Calculated density of states near the Fermi level, work function and net spin moment per atom of films that contain chromium

All the values in the table below come from calculations, not measurements: PBEsol in Quantum ESPRESSO was used to work out the density of states near the Fermi level, work function and net spin moment per atom of 12 films that contain chromium.

| crystal | crystal structure | film | DOS within 0.2 eV of the Fermi level (states/eV per atom) | work function (eV) | net moment per atom (μB) |
|---|---|---|---|---|---|
| Nb5Mn3Cr2(010) | – | 11 Å, Cr at the surface | 1.083 | 4.67 | 0.126 |
| Ti3Cr2N5(100) | C2/m | 16.7 Å | 0.330 | 4.82 | 0.245 |
| TaCrC2(10-10) | R-3m | 3.6 Å | 0.628 | 4.26 | 0.293 |
| CrPbO4(010) | Cmmm | 10.1 Å | 0.477 | 5.78 | 0.313 |
| Ta6Cr4C5(11-20) | – | 8 Å, Cr at the surface | 0.665 | 4.28 | 0.405 |
| HfTiCrN3(110) | I4mm | 8.6 Å | 0.253 | 3.07 | 0.441 |
| Cr2AlB2(100) | Cmmm | 4.4 Å | 0.821 | 4.35 | 0.466 |
| CrCuSe2(11-20) | R3m | 5.5 Å | 0.446 | 4.96 | 0.750 |
| CrPtSb2(10-10) | P-3m1 | 7.1 Å | 0.478 | 4.74 | 0.808 |
| CrTe(10-10) | – | 10 Å, Te at the surface | 0.589 | 4.56 | 1.856 |
| MnCrTe2(11-20) | P-3m1 | 8.2 Å | 0.594 | 4.33 | 1.872 |
| Cr3Te2Se(11-20) | P-6m2 | 5.7 Å | 0.406 | 4.26 | 1.999 |

The largest net spin moment per atom in this table is that of Cr3Te2Se(11-20), 1.999 μB, while the smallest is that of Nb5Mn3Cr2(010), 0.126 μB. In this table, the work function and the net spin moment per atom show no clear relation to each other. Although Cr2AlB2(100) and MnCrTe2(11-20) are almost level in work function (4.35 eV against 4.33 eV), the net spin moment per atom of Cr2AlB2(100) is 0.466 μB and that of MnCrTe2(11-20) is 1.872 μB. The mean net spin moment per atom is 1.909 μB for the 3 crystals that contain tellurium, and 0.427 μB for those that do not.